We used VASP with PBE to calculate the volume per atom and density of 12 crystals of space group P-6m2. The table shows the values. The column for mean atomic mass is derived from the formula alone.

```
crystal   mean atomic mass (u)  volume per atom (Å³)  density (g/cm³)
LiSb7                      107                 26.83             6.65
Nb2WS2                      87                 22.35             6.45
ZrGa2S2                     59                 20.03             4.89
AlRu5                       89                 13.84            10.64
MgSc2C2                     28                 13.91             3.30
CrSiB3                      23                 10.53             3.55
LiHf4O3                     96                 13.83            11.54
Sb2Te2O3                    78                 24.95             5.20
Ta5Ru                      168                 17.81            15.63
BeBi2C2                     90                 21.05             7.12
Li3H2                        5                  9.92             0.77
CsTaAlP3                    72                 22.28             5.39
```

Ta5Ru has the highest density, at 15.63 g/cm³, and Li3H2 the lowest, at 0.77 g/cm³. Where the density is higher, the mean atomic mass is usually higher too. Compare AlRu5 and LiSb7. The density is 10.64 g/cm³ for AlRu5 and 6.65 g/cm³ for LiSb7. The mean atomic mass of AlRu5, 89 u, is nevertheless lower than that of LiSb7, 107 u. The atoms of LiSb7 are heavier than those of AlRu5, yet LiSb7 is less dense. The reason is the space they occupy. The volume per atom is 26.83 Å³ for LiSb7 and 13.84 Å³ for AlRu5.